Lattice parameter b, volume per atom and formation energy across crystals of space group P4/mmm, computed values

The table below lists the lattice parameter b, volume per atom and formation energy of 6 crystals of space group P4/mmm, all calculated with r2SCAN in VASP.

| crystal | b (Å) | volume per atom (Å³) | formation energy (eV/atom) |
|---|---|---|---|
| Zn2TeSe | 3.9187 | 21.3 | -0.3330 |
| TiAl | 3.9775 | 16.0 | -0.4515 |
| VGa | 3.7227 | 13.7 | -0.2547 |
| Ti3GeSnC3 | 3.3127 | 12.8 | 0.0561 |
| Sr2HfNbO6 | 4.0703 | 13.5 | -3.4076 |
| Mn2TeSe | 3.9937 | 22.5 | -0.6781 |

Among these crystals, Ti3GeSnC3 has the smallest lattice parameter b, 3.3127 Å, while Sr2HfNbO6 has the largest lattice parameter b, 4.0703 Å. Here the formation energy and the lattice parameter b put the crystals in precisely opposite orders.